Using VASP 6.6.1 with r2SCAN, we calculated the electron affinity, band gap and ionisation energy of 6 films that contain carbon. The table summarizes the values. Structural relaxation was done in advance with PBEsol, and these calculations start from the relaxed structures.

| crystal | crystal structure | film | electron affinity (eV) | band gap (eV) | ionisation energy (eV) |
|---|---|---|---|---|---|
| Ge7C(11-20) | P3m1 | 9.5 Å | 4.5 | 0.201 | 4.65 |
| Si2Ge3C(010) | Cm | 3.6 Å | 4.2 | 0.902 | 5.11 |
| SnC(10-10) | wurtzite | 15.4 Å, H-capped | 2.8 | 1.770 | 4.59 |
| BaCSNCl(010) | P2_1/m | 6.9 Å | 1.3 | 4.279 | 5.61 |
| LaCO(010) | C2/m | 4.0 Å | 1.2 | 3.963 | 5.14 |
| Rb4PdPtC4(010) | C2/m | 5.3 Å | 0.4 | 0.869 | 1.25 |

The band gap and the ionisation energy mostly move in the same direction. A crystal with a larger band gap usually also has a higher ionisation energy. One exception: SnC(10-10) has a larger band gap than Ge7C(11-20) (1.770 eV against 0.201 eV), while the ionisation energy of SnC(10-10) is lower (4.59 eV against 4.65 eV).